## A table of longitudinal speed of sound, Poisson's ratio and volume per atom for crystals that contain rhodium

For 17 crystals that contain rhodium, the longitudinal speed of sound, Poisson's ratio and volume per atom were calculated with r2SCAN using the unnamed plane-wave code, and the results are collected in the following table. Unlike the other columns, the mean atomic mass is not calculated but follows directly from the formula.

| crystal | structure | mean atomic mass (u) | longitudinal speed of sound (km/s) | Poisson's ratio | volume per atom (Å³) |
|---|---|---|---|---|---|
| Al4Co2RhRu | I4/mmm | 53.7 | 7.31 | 0.23 | 12.289 |
| Al2RhRu | P4/mmm | 64.5 | 6.88 | 0.26 | 13.211 |
| RhRu | P4/mmm | 102.0 | 6.77 | 0.24 | 13.600 |
| VRh3 | Cu3Au type | 89.9 | 6.76 | 0.25 | 13.434 |
| LiAl2Rh | Heusler | 41.0 | 6.56 | 0.28 | 13.452 |
| Ti2Al2RhIrRu2 | I4mm | 80.9 | 6.35 | 0.28 | 13.946 |
| V3Rh5 | Amm2 | 83.4 | 6.32 | 0.31 | 13.417 |
| Al2RhOs | Heusler | 86.8 | 6.21 | 0.25 | 13.314 |
| V2CrRh5 | Amm2 | 83.6 | 6.20 | 0.30 | 13.436 |
| Ti3Co4Rh | R-3m | 60.3 | 6.04 | 0.37 | 12.458 |
| TaCo2Rh | P4/mmm | 100.4 | 6.03 | 0.26 | 12.659 |
| TaRhRu2 | P4/mmm | 121.5 | 5.93 | 0.29 | 14.474 |
| GaRh5P | P4/mmm | 87.9 | 5.81 | 0.34 | 13.930 |
| LiRhO2 | R-3m | 35.5 | 5.81 | 0.31 | 9.398 |
| MnGaNiRh | Pmmm | 71.6 | 5.33 | 0.34 | 13.025 |
| Al2RhIr | P3m1 | 87.3 | 5.18 | 0.32 | 14.435 |
| NaLuRhSb | F-43m | 105.7 | 4.13 | 0.29 | 18.919 |

Where the Poisson's ratio is higher, the longitudinal speed of sound is mostly lower. An exception to the tendency is found in Ti3Co4Rh and NaLuRhSb, where the Poisson's ratio is higher for Ti3Co4Rh (0.37 versus 0.29) while the longitudinal speed of sound of Ti3Co4Rh is higher (6.04 km/s versus 4.13 km/s). Likewise, V3Rh5 has a higher Poisson's ratio than TaCo2Rh (0.31 versus 0.26), while its longitudinal speed of sound is higher, with 6.32 km/s for V3Rh5 against 6.03 km/s for TaCo2Rh. Of all the entries, Ti3Co4Rh reaches the highest Poisson's ratio and Al4Co2RhRu the lowest Poisson's ratio, at 0.37 and 0.23 respectively. A mean Poisson's ratio of 0.26 is found for the 5 crystals that contain ruthenium, compared with 0.30 for the others.